Results for films with (001) faces: density of states near the Fermi level, work function and surface energy

We calculated the density of states near the Fermi level, work function and surface energy of 13 films with (001) faces with PBE, using VASP. The results are collected in the table.

```
crystal        crystal structure    film  DOS within 0.2 eV of the Fermi level (states/eV per atom)  work function (eV)  surface energy (J/m²)
W2MoSi6(001)                C2/m  13.4 Å                                                        0.4               4.028                   2.72
NiB(001)                    Cmcm  10.4 Å                                                        0.3               5.175                   2.50
AlNi(001)                   Pmmn   5.1 Å                                                        0.6               3.827                   1.17
HfNi4As2(001)           P4_2/mnm   5.6 Å                                                        0.9               4.523                   1.55
HfNi(001)                   Cmcm   6.1 Å                                                        1.1               3.894                   2.04
W(001)                       bcc   6.4 Å                                                        1.2               4.101                   3.94
Cu5Au(001)                  P2/m  19.3 Å                                                        0.3               4.747                   1.38
V2B3(001)                   Cmcm   6.0 Å                                                        0.5               4.766                   3.66
CoNi2Si6(001)               Immm  22.9 Å                                                        0.2               4.787                   1.28
NiPdSi2(001)              P2_1/m  11.8 Å                                                        0.4               4.578                   1.64
CoWP(001)                   Pnma  10.1 Å                                                        0.6               4.324                   2.40
TaB(001)               rock salt   4.6 Å                                                        0.3               4.565                   2.35
ZrNi(001)                   Cmcm   8.1 Å                                                        1.0               3.885                   1.86
```

Crystals with a higher density of states near the Fermi level mostly have a smaller work function. The tendency does not hold for W(001) and AlNi(001). With 1.2 states/eV per atom against 0.6 states/eV per atom, W(001) has the higher density of states near the Fermi level, but with 4.101 eV against 3.827 eV, its work function is larger.